Here we compare band gaps for 9 crystals that contain tin. The values come from calculations with SCAN, run in GPAW. All structures come from an earlier relaxation with PBE+D3(BJ). The calculations do not give the mean atomic mass. It follows directly from the formula.

| crystal | structure | band gap (eV) | mean atomic mass (u) |
|---|---|---|---|
| HfSnTe2Se2 | Pm | 0.0 | 118.4 |
| SnTe2 | CdI2 type | 0.0 | 124.6 |
| CdSnO2 | P4mm | 0.7 | 65.8 |
| Sn4SeS7 | Pm | 1.1 | 64.9 |
| Pt2Sn2SeS7 | P3m1 | 0.7 | 77.6 |
| ZnSnO2 | P4mm | 1.7 | 54.0 |
| SnSe2 | CdI2 type | 0.5 | 92.2 |
| SnO2 | CdI2 type | 2.3 | 50.2 |
| SnS2 | CdI2 type | 1.5 | 60.9 |

Replace one element by the next one down its group: SnO2 2.3 eV, SnS2 1.5 eV, SnSe2 0.5 eV, SnTe2 0.0 eV. Each step lowers the band gap. In most cases, the band gap is smaller when the mean atomic mass is higher. This is a tendency, not a law. Split the table in two. The 3 crystals that contain oxygen average 1.6 eV in band gap, the others 0.6 eV.